**Computed values for films with (100) faces: electron affinity, ionisation energy and minimum direct gap**

The table below lists the electron affinity, ionisation energy and minimum direct gap of 8 films with (100) faces, all calculated with optB88-vdW in SIESTA 5.4.2. Before these calculations, the structures had been relaxed with PBE.

```
crystal,crystal structure,film,electron affinity (eV),ionisation energy (eV),minimum direct gap (eV)
SrCaH4(100),Pmn2_1,9.3 Å,0.99,4.389,3.603
SiGeO4(100),Cmmm,9.2 Å,5.86,7.948,2.087
Cd5TeSe4(100),I-4m2,4.5 Å,3.79,5.576,1.786
HfGeO4(100),Cmmm,9.8 Å,7.50,7.887,0.383
Si2CN4(100),Aea2,13.8 Å,3.06,6.750,3.719
In2SbAs(100),P-4m2,6.8 Å,4.37,4.713,0.523
BaLaGaO4(100),I4mm,9.9 Å,2.43,4.394,1.962
HfO2(100),P4_2/nmc,10.8 Å,2.27,6.083,3.855
```

The largest minimum direct gap in the table belongs to HfO2(100) (3.855 eV), while HfGeO4(100) has the smallest (0.383 eV). The minimum direct gap and the electron affinity tend to move in opposite directions: most crystals with a larger minimum direct gap have a smaller electron affinity. A case that does not fit is that of SiGeO4(100) and Cd5TeSe4(100). The minimum direct gap is 2.087 eV for SiGeO4(100) and 1.786 eV for Cd5TeSe4(100), and the electron affinity is 5.86 eV and 3.79 eV, so the crystal with the larger minimum direct gap here has the larger electron affinity.